### Distance to the site's neighbours, substitution energy and change in volume per atom in point defects in crystals that contain silicon

Calculated with PBEsol in the unnamed code: distance to the site's neighbours, substitution energy and change in volume per atom of 16 point defects in crystals that contain silicon.

<table>
<tr><th>crystal</th><th>crystal structure</th><th>defect</th><th>mean distance to neighbours (Å)</th><th>substitution energy (eV)</th><th>change in volume (%)</th></tr>
<tr><td>Ti2NiPtSi2</td><td>Pmn2_1</td><td>Pd-doped, cell of 24 atoms</td><td>2.69</td><td>0.528</td><td>−0.117</td></tr>
<tr><td>PdPt3Si4</td><td>Pm</td><td>As-doped, cell of 32 atoms</td><td>2.67</td><td>1.193</td><td>1.061</td></tr>
<tr><td>SiC</td><td>P6_3mc</td><td>Rh-doped, cell of 32 atoms</td><td>1.99</td><td>4.153</td><td>1.396</td></tr>
<tr><td>NiSi2</td><td>fluorite</td><td>Be-doped, cell of 24 atoms</td><td>2.33</td><td>2.108</td><td>0.467</td></tr>
<tr><td>Ti2Pt2SiGe</td><td>P-4m2</td><td>Cu-doped, cell of 24 atoms</td><td>2.49</td><td>2.537</td><td>−1.155</td></tr>
<tr><td>Fe5SiB2</td><td>I4/mcm</td><td>Ga-doped, cell of 32 atoms</td><td>2.41</td><td>1.263</td><td>1.033</td></tr>
<tr><td>PdSi</td><td>Pnma</td><td>Al-doped, cell of 32 atoms</td><td>2.60</td><td>−0.558</td><td>0.263</td></tr>
<tr><td>ZrHfTi2Si4</td><td>P-1</td><td>Ge-doped, cell of 32 atoms</td><td>2.67</td><td>0.303</td><td>0.410</td></tr>
<tr><td>MnSiN2</td><td>Pna2_1</td><td>Ga-doped, cell of 32 atoms</td><td>1.92</td><td>2.382</td><td>0.909</td></tr>
<tr><td>MoSiSn</td><td>P3_212</td><td>Al-doped, cell of 27 atoms</td><td>2.70</td><td>−1.298</td><td>−1.347</td></tr>
<tr><td>WSiGe</td><td>Amm2</td><td>Ga-doped, cell of 24 atoms</td><td>2.70</td><td>−0.223</td><td>−0.078</td></tr>
<tr><td>Si3N4</td><td>P6_3/m</td><td>C-doped, cell of 42 atoms</td><td>1.81</td><td>3.743</td><td>0.949</td></tr>
<tr><td>CeCo2Si2</td><td>I4/mmm</td><td>Y-doped, cell of 25 atoms</td><td>3.06</td><td>−0.557</td><td>−0.587</td></tr>
<tr><td>Si2Sn</td><td>Cm</td><td>In-doped, cell of 36 atoms</td><td>2.60</td><td>0.333</td><td>−0.177</td></tr>
<tr><td>Zr3TiPt4Si4</td><td>Pm</td><td>Pd-doped, cell of 24 atoms</td><td>2.80</td><td>0.415</td><td>−0.029</td></tr>
<tr><td>LaSi2</td><td>I4_1/amd</td><td>Sr-doped, cell of 30 atoms</td><td>3.22</td><td>0.909</td><td>0.439</td></tr>
</table>

The substitution energy ranges from −1.298 eV for Al-doped MoSiSn to 4.153 eV for Rh-doped SiC. Sorting by distance to the site's neighbours brings out an inverse trend. A larger distance to the site's neighbours generally means a lower substitution energy. Against the trend, Sr-doped LaSi2 has a larger distance to the site's neighbours than Al-doped PdSi, 3.22 Å against 2.60 Å, and a substitution energy that is higher, 0.909 eV against −0.558 eV. Similar distance to the site's neighbours does not mean similar substitution energy. For As-doped PdPt3Si4 and Al-doped MoSiSn, the distance to the site's neighbours is 2.67 Å and 2.70 Å, the substitution energy 1.193 eV and −1.298 eV.